### Crystals of space group P4/mmm: Fermi velocity and density of states near the Fermi level

For 9 crystals of space group P4/mmm I ran optB88-vdW calculations in SIESTA. The table gives the resulting Fermi velocity and density of states near the Fermi level. The geometries come from an earlier PBEsol relaxation. I took the mean atomic mass from the formula, not from the calculations.

```
crystal  mean Fermi velocity (×10⁵ m/s)  mean atomic mass (u)  DOS within 0.2 eV of the Fermi level (states/eV per atom)
ZnPd                              10.78                    86                                                       0.21
HgPd                               9.94                   154                                                       0.26
TiNbC2                             6.34                    41                                                       0.32
MnGa2Ir                            5.65                    97                                                       0.39
Al2NiRh                            4.93                    54                                                       0.41
CoRuSi2                            4.21                    54                                                       0.42
CoNiSi2                            4.22                    43                                                       0.52
CoPtSi2                            5.23                    78                                                       0.60
FeCoPt2                            3.51                   126                                                       0.96
```

Of all entries, FeCoPt2 has the highest density of states near the Fermi level (0.96 states/eV per atom) and ZnPd the lowest (0.21 states/eV per atom). A higher Fermi velocity tends to go with a lower density of states near the Fermi level, though not in every case. One exception: CoPtSi2 has a higher Fermi velocity than CoRuSi2, 5.23 ×10⁵ m/s against 4.21 ×10⁵ m/s, but its density of states near the Fermi level is higher, 0.60 states/eV per atom against 0.42 states/eV per atom. Averaged over the 4 crystals that contain cobalt, the density of states near the Fermi level is 0.62 states/eV per atom. For the others it is 0.32 states/eV per atom.